## Data on crystals that contain tungsten: Debye temperature, volume per atom and longitudinal speed of sound

Calculations with SevenNet-l3i5 in SevenNet provided the Debye temperature, volume per atom and longitudinal speed of sound for the 8 crystals that contain tungsten in the following table.

| crystal | structure | elastic Debye temperature (K) | volume per atom (Å³) | longitudinal speed of sound (km/s) |
|---|---|---|---|---|
| CuIrW2 | Pmm2 | 245 | 14.7 | 4.51 |
| ZnCdW2O8 | P2 | 308 | 12.4 | 4.61 |
| Pd3Rh5W | Imm2 | 323 | 14.8 | 5.14 |
| NbAlWC | P-6m2 | 372 | 14.2 | 5.32 |
| WSiGe | Cm | 396 | 14.5 | 5.46 |
| WMoN2 | Pmc2_1 | 455 | 10.4 | 6.21 |
| Ti2NbWO8 | Immm | 511 | 11.6 | 7.00 |
| W2MoO9 | Cmmm | 564 | 15.6 | 7.31 |

Among these crystals, the largest volume per atom belongs to W2MoO9, at 15.6 Å³, and the smallest to WMoN2, at 10.4 Å³. Sorting the entries by volume per atom gives no recognizable pattern in the longitudinal speed of sound.